For 10 films with (100) faces we compute the surface energy, ionisation energy and mean nearest-neighbour distance with PBEsol in VASP. The table gives the values.

```
crystal          crystal structure    film  surface energy (J/m²)  ionisation energy (eV)  mean nearest-neighbour distance (Å)
Zn2CdSeS2(100)                Imm2   7.9 Å                   0.41                   5.837                                2.339
Zn3Hg2Te5(100)               I-4m2   8.8 Å                   0.25                   4.944                                2.645
Mg4HgTe5(100)                  I-4  10.2 Å                   0.47                   5.564                                2.752
Nb2O5(100)                    C2/m  19.3 Å                   0.72                   5.789                                1.864
ZrTiO4(100)                   C2/m  12.1 Å                   0.83                   7.392                                1.913
Al3In2P5(100)                 Imm2   4.0 Å                   0.71                   5.799                                2.339
GaIn3Te4(100)                I-42m  12.4 Å                   0.21                   4.713                                2.858
AlGaInAs3(100)                Imm2   6.2 Å                   0.71                   5.000                                2.494
Al4InSb4P(100)                 I-4  19.2 Å                   0.90                   4.996                                2.563
MgZn3Hg2O6(100)                 C2  15.2 Å                   0.64                   5.835                                1.979
```

Among the crystals, ZrTiO4(100) reaches the highest ionisation energy with 7.392 eV, while GaIn3Te4(100) shows the lowest ionisation energy with 4.713 eV. The table shows a tendency for the mean nearest-neighbour distance to decrease as the ionisation energy increases. A comparison of Zn2CdSeS2(100) and Nb2O5(100) runs against this tendency. Zn2CdSeS2(100) has the higher ionisation energy of the two (5.837 eV against 5.789 eV), while its mean nearest-neighbour distance (2.339 Å) is larger than that of Nb2O5(100) (1.864 Å). Mg4HgTe5(100) and Al4InSb4P(100) contradict the tendency too. The ionisation energy is 5.564 eV for Mg4HgTe5(100) and 4.996 eV for Al4InSb4P(100), so Mg4HgTe5(100) has the higher ionisation energy, yet the mean nearest-neighbour distance of Mg4HgTe5(100), at 2.752 Å, is larger than the value of 2.563 Å for Al4InSb4P(100). Nb2O5(100) and Al3In2P5(100) have nearly the same ionisation energy (5.789 eV and 5.799 eV), but clearly different values of the mean nearest-neighbour distance (1.864 Å and 2.339 Å). The mean ionisation energy is 6.339 eV among the 3 crystals that contain oxygen and 5.265 eV among the others.